## Computed surface energy and work function for films with (010) faces

We calculate the surface energy and work function of 7 films with (010) faces with PBEsol, using VASP, and collect the results in the table below.

```
crystal        crystal structure    film  surface energy (J/m²)  work function (eV)
NiAs(010)                 Cmc2_1  10.8 Å                   1.07                 4.9
Cu3AgPt2(010)               Amm2   5.5 Å                   1.82                 5.0
NiRuGe2(010)              Pmn2_1   5.6 Å                   2.49                 4.7
TiTaSi2(010)              Pmc2_1  14.9 Å                   2.74                 4.2
Ta3B4(010)                  Immm   4.9 Å                   4.10                 4.6
NbAl2Ru3(010)               Cmmm  19.1 Å                   2.42                 4.7
ZrCoH3(010)                 Cmcm  20.6 Å                   2.53                 4.8
```

The work function and the surface energy run in opposite directions, with a larger work function generally going with a lower surface energy. The tendency does not hold for ZrCoH3(010) and NbAl2Ru3(010). With a work function of 4.8 eV, ZrCoH3(010) exceeds NbAl2Ru3(010) (4.7 eV) in this respect, but its surface energy of 2.53 J/m² is higher than that of NbAl2Ru3(010), which is 2.42 J/m². The highest surface energy belongs to Ta3B4(010), with 4.10 J/m². At the other end, the surface energy of NiAs(010) is lowest, with 1.07 J/m².